## Crystals that contain lanthanum: maximum zone-centre phonon frequency without LO shift and density

The table below lists the maximum zone-centre phonon frequency without LO shift and density of 10 crystals that contain lanthanum, all calculated with PBE in CP2K 2026.2.

| crystal | structure | max. phonon at Γ, no LO shift (cm⁻¹) | density (g/cm³) |
|---|---|---|---|
| KLaCl4 | R-3m | 236 | 2.832 |
| LaFe3Si2 | P6/mmm | 399 | 6.618 |
| LaP | rock salt | 167 | 5.061 |
| LaRuSi | P4/nmm | 347 | 6.793 |
| LaNi2 | cubic Laves | 211 | 8.341 |
| LaCu2Si2 | I4/mmm | 366 | 6.139 |
| LaB6 | Pm-3m | 1247 | 4.697 |
| LaPtBi | half-Heusler | 129 | 10.523 |
| LaRhSi3 | I4mm | 353 | 5.915 |
| LaAl2 | cubic Laves | 297 | 4.691 |

Within this table, knowing the density doesn't help much in guessing the maximum zone-centre phonon frequency without LO shift. With density values of 4.697 g/cm³ and 4.691 g/cm³, LaB6 and LaAl2 are almost level. Their maximum zone-centre phonon frequency without LO shift is not, at 1247 cm⁻¹ for LaB6 and 297 cm⁻¹ for LaAl2.